The density and mean nearest-neighbour distance of crystals that contain sulfur

Calculations with HSE06, carried out in the unnamed code, provide the density and mean nearest-neighbour distance of the 11 crystals that contain sulfur listed in the table below.

\begin{tabular}{lrr}
\hline
crystal & density (g/cm³) & mean nearest-neighbour distance (Å) \\
\hline
GaS (rock salt) & 4.8 & 2.6082 \\
AlGaAg2S4 (P3m1) & 4.9 & 2.4295 \\
AlGa2Ag3S6 (P31m) & 5.0 & 2.4229 \\
ZnS (zinc blende) & 4.1 & 2.3491 \\
Al2Ag2SeS3 (C2) & 4.2 & 2.3546 \\
CdHg2Se2S (Cmc2\_1) & 6.9 & 2.5955 \\
La2NiS4 (I4/mmm) & 5.1 & 2.5188 \\
Pb2TeS (Pmmm) & 7.8 & 3.0520 \\
Cd2SeS (I-42d) & 5.1 & 2.5797 \\
InAgSeS (R-3m) & 6.5 & 2.7314 \\
GaCdCuS3 (Cm) & 4.5 & 2.3236 \\
\hline
\end{tabular}

Crystals with a higher density tend to have a larger mean nearest-neighbour distance as well, although the relation is not strict. Compared with GaS, La2NiS4 has the higher density (5.1 g/cm³ against 4.8 g/cm³) and nevertheless the smaller mean nearest-neighbour distance (2.5188 Å against 2.6082 Å), contrary to the tendency. Among these crystals, the mean nearest-neighbour distance is largest for Pb2TeS (3.0520 Å) and smallest for GaCdCuS3 (2.3236 Å).